The table lists 10 crystals that contain oxygen with their effective hole mass, effective electron mass and minimum direct gap, calculated with revPBE in VASP 6.6.1. All structures were taken after a relaxation with PBE. The formula alone fixes the mean atomic mass, so this column is not a calculated result.

\begin{tabular}{lrrrrr}
\hline
crystal & structure & hole mass (mₑ) & mean atomic mass (u) & electron mass (mₑ) & minimum direct gap (eV) \\
\hline
AgBiO2 & C2/c & 0.6 & 87.21 & 0.5 & 1.7 \\
LaTaPb2O6 & C2/m & 0.9 & 83.03 & 0.4 & 2.2 \\
Ba2HfTiO6 & P4/mmm & 1.3 & 59.70 & 0.7 & 2.4 \\
Ba2TiSnO6 & P4/mmm & 1.1 & 53.72 & 0.4 & 2.7 \\
Ba2ZrTiO6 & P4/mmm & 1.3 & 50.97 & 0.6 & 2.3 \\
LaZr2CuO6 & P4/mmm & 3.4 & 48.09 & 0.4 & 1.1 \\
AlGaWO6 & P-42\_1m & 1.8 & 41.84 & 0.8 & 1.3 \\
SiGe3O8 & P3m1 & 2.1 & 31.16 & 0.4 & 2.9 \\
Li7InO4 & C2/m & 3.1 & 18.95 & 0.7 & 1.3 \\
SiC3O8 & P3m1 & 1.5 & 16.01 & 0.8 & 2.1 \\
\hline
\end{tabular}

- Crystals with a higher mean atomic mass mostly have a smaller effective hole mass.
- The tendency does not hold for LaZr2CuO6 and SiC3O8. Although LaZr2CuO6 has the higher mean atomic mass, 48.09 u compared with 16.01 u, its effective hole mass of 3.4 mₑ is larger than the 1.5 mₑ of SiC3O8.
- LaZr2CuO6 has the largest effective hole mass in the table, 3.4 mₑ, and AgBiO2 the smallest, 0.6 mₑ.